**Ionisation energy, surface energy and minimum direct gap of films that contain aluminium**

The table below gives the ionisation energy, surface energy and minimum direct gap of 8 films that contain aluminium. All values come from PBE calculations carried out in SIESTA.

```
crystal	crystal structure	film	ionisation energy (eV)	surface energy (J/m²)	minimum direct gap (eV)
Sc2Al2InN5(110)	C2/m	8.8 Å	3.174	2.09	0.65
Al3GaSb2P2(11-20)	R3m	10.4 Å	4.795	0.53	1.00
Al2GaIn2Sb5(11-20)	R3m	4.5 Å	4.820	0.37	1.43
Al6As5P(10-10)	P31m	18.1 Å	5.256	0.69	1.71
Al3B2P5(100)	Imm2	3.6 Å	5.426	0.74	1.84
Al3Ga2AsP4(11-20)	R3m	3.9 Å	5.667	0.65	2.20
AlN(11-20)	wurtzite	7.8 Å	5.616	2.44	2.78
LaAlO3(11-20)	R-3c	10.8 Å	6.100	1.38	3.76
```

Crystals with a larger minimum direct gap mostly have a higher ionisation energy as well. One exception concerns AlN(11-20) and Al3Ga2AsP4(11-20): AlN(11-20) has the larger minimum direct gap, 2.78 eV compared with 2.20 eV, but its ionisation energy, 5.616 eV, is lower than the 5.667 eV of Al3Ga2AsP4(11-20). The minimum direct gap spans a range from 0.65 eV for Sc2Al2InN5(110) to 3.76 eV for LaAlO3(11-20).